The density and volume per atom of 19 elemental crystals were computed with PBE+D4. VASP was used for all runs, and the table shows the results.

| crystal | density (g/cm³) | volume per atom (Å³) |
|---|---|---|
| K (bcc) | 0.92 | 70.59 |
| Ba (bcc) | 3.74 | 60.93 |
| Te (P4/nmm) | 6.09 | 34.81 |
| Sb (Cmmm) | 7.07 | 28.61 |
| Sn (bcc) | 7.51 | 26.23 |
| In (hcp) | 7.30 | 26.10 |
| Se (R-3) | 5.25 | 25.00 |
| Hf (hcp) | 13.37 | 22.17 |
| Hf (C2/m) | 13.41 | 22.10 |
| Hf (bcc) | 13.53 | 21.90 |
| Au (Pm-3m) | 16.34 | 20.02 |
| Si (diamond) | 2.35 | 19.88 |
| Ta (bcc) | 16.61 | 18.09 |
| Ga (P2_1/m) | 6.47 | 17.88 |
| Nb (bcc) | 8.63 | 17.87 |
| Al (Immm) | 2.83 | 15.83 |
| Zn (P-1) | 7.32 | 14.84 |
| Si (fcc) | 3.40 | 13.73 |
| C (P4/mmm) | 1.45 | 13.72 |

In this table, the density and the volume per atom show no clear relation. The density follows from the mean atomic mass over the volume per atom. For mass in u and volume in Å³, the factor 1.6605 converts the result to g/cm³. The volume per atom is largest for K (70.59 Å³) and smallest for C (13.72 Å³).